# Table of substitution energy, change in volume per atom and distance to the site's neighbours for point defects in crystals that contain silver

Using the unnamed code with PBEsol, substitution energy, change in volume per atom and distance to the site's neighbours were calculated for 10 point defects in crystals that contain silver. The table gives the results.

| crystal | crystal structure | defect | substitution energy (eV) | change in volume (%) | mean distance to neighbours (Å) |
|---|---|---|---|---|---|
| GaAgO2 | Pna2_1 | Pb-doped, cell of 32 atoms | 2.987 | 2.9 | 2.180 |
| AgSbS | Pnma | N-doped, cell of 24 atoms | 2.491 | −3.8 | 2.129 |
| AgBC4N4 | P-43m | P-doped, cell of 40 atoms | 1.674 | 2.1 | 1.546 |
| InAgSe2 | I-42d | Hg-doped, cell of 40 atoms | 1.321 | −0.3 | 2.642 |
| Ag2HgSnSe2S2 | C2 | As-doped, cell of 32 atoms | 1.066 | 0.5 | 2.540 |
| Ag3AsS4 | Pmn2_1 | Se-doped, cell of 32 atoms | 0.183 | 0.8 | 2.548 |
| GaCd2AgTe4 | I-42m | Al-doped, cell of 32 atoms | −0.322 | 0.0 | 2.632 |
| NaLiAg2Cl4 | Pmm2 | Ca-doped, cell of 32 atoms | −0.496 | 3.8 | 2.727 |
| CuAgHgGeTe4 | I-4 | Na-doped, cell of 40 atoms | −0.626 | 0.3 | 2.981 |
| CsAgF3 | I4/mcm | Ba-doped, cell of 30 atoms | −3.767 | −0.5 | 2.937 |

Between P-doped AgBC4N4 (1.546 Å) and Na-doped CuAgHgGeTe4 (2.981 Å) lies the whole spread of distance to the site's neighbours in this table. Broadly, where the substitution energy is higher, the distance to the site's neighbours is smaller. Compare Pb-doped GaAgO2 with P-doped AgBC4N4. The substitution energy of Pb-doped GaAgO2 is 2.987 eV, that of P-doped AgBC4N4 1.674 eV, and yet the distance to the site's neighbours of Pb-doped GaAgO2 (2.180 Å) is larger than that of P-doped AgBC4N4 (1.546 Å).